Calculations with PBEsol in the unnamed code were carried out for 14 crystals that contain tantalum. The resulting volume per atom and formation energy are summarized in the table. No calculation is required for the mean atomic mass, which is determined by the formula.

```
crystal        structure  volume per atom (Å³)  formation energy (eV/atom)  mean atomic mass (u)
Ta3Ru               Cmcm                 16.42                       −0.23                 161.0
Ta2NbWO8             P-1                 11.48                       −2.46                  63.9
TaNb7C2N2             Pm                 13.60                       −0.77                  73.6
TaCuRu2          Heusler                 13.96                       −0.08                 111.7
TaAl5              P-3m1                 16.55                       −0.02                  52.6
TaVMoC3             P3m1                  9.97                       −0.36                  60.6
Ta3AlRu8             R3m                 15.00                        0.00                 114.9
TiTaSi2Ge2          F222                 14.83                       −0.50                  71.7
TiTa           CsCl type                 16.86                        0.11                 114.4
TiTa2RuPb4O12     I4/mmm                 12.68                       −2.02                  76.6
TaVSe5              Cmmm                 36.25                       −0.15                  89.5
KLiTa2O6             R32                 11.96                       −2.68                  50.4
Ta5Nb3C2N2            Pm                 13.49                       −0.80                 103.0
ZrTiTa2W2           Pmma                 17.59                        0.15                 144.8
```

A broad positive relation between volume per atom and formation energy is seen: the crystals with a larger volume per atom mostly show a higher formation energy. Counter to the trend, TiTa2RuPb4O12 shows a formation energy of −2.02 eV/atom, which is lower than the −0.36 eV/atom found for TaVMoC3, even though TiTa2RuPb4O12 has the larger volume per atom (12.68 Å³ against 9.97 Å³). A further exception is given by TaVSe5 and Ta3AlRu8: TaVSe5 has the larger volume per atom (36.25 Å³ against 15.00 Å³), yet its formation energy of −0.15 eV/atom is lower than that of Ta3AlRu8 (0.00 eV/atom).